We calculate the formation energy, bulk modulus, shear modulus and minimum optical phonon frequency of 16 crystals of space group P4mm with PET-OMat-S, using UPET 0.3.1, and collect the results below.

| crystal | formation energy (eV/atom) | bulk modulus (GPa) | shear modulus (GPa) | min. optical phonon at Γ (cm⁻¹) |
|---|---|---|---|---|
| Cs2Mg2BiSb | -0.5252 | 15.3 | 11 | 48.99 |
| Na2Al2SiAs | -0.2126 | 33.5 | 17 | 103.85 |
| Cd3CoCu3Ag | 0.1538 | 91.8 | 26 | 63.99 |
| TaNi2Si | -0.3021 | 191.8 | 37 | 111.90 |
| Mn2Cu2AsP | -0.1129 | 98.4 | 40 | 82.61 |
| Ti2ZnPd | -0.4168 | 125.0 | 53 | 146.73 |
| NiPdSi2 | -0.4340 | 159.9 | 53 | 142.99 |
| Ti2CoCu | -0.1565 | 137.3 | 59 | 166.63 |
| Mn2Ni3Cu3 | -0.0428 | 145.7 | 66 | 138.50 |
| MnFe4Co2Ni3 | -0.0116 | 145.2 | 76 | 64.09 |
| Ti3TaNb4Ru8 | -0.4087 | 216.2 | 77 | 32.58 |
| TiVMnCo | -0.3012 | 185.3 | 78 | 153.07 |
| Al3CoNiRh | -0.7640 | 171.0 | 82 | 128.95 |
| MnFe2Co | 0.0037 | 131.5 | 90 | 196.66 |
| Nb2Cr2CN | -0.4944 | 252.4 | 136 | 145.76 |
| ScAl2GaN4 | -1.0576 | 210.3 | 154 | 138.25 |

The bulk modulus ranges from 15.3 GPa for Cs2Mg2BiSb up to 252.4 GPa for Nb2Cr2CN. A higher bulk modulus usually goes with a higher shear modulus in this set. One exception is TaNi2Si compared with MnFe2Co. Its bulk modulus is higher (191.8 GPa against 131.5 GPa), while its shear modulus is lower (37 GPa against 90 GPa).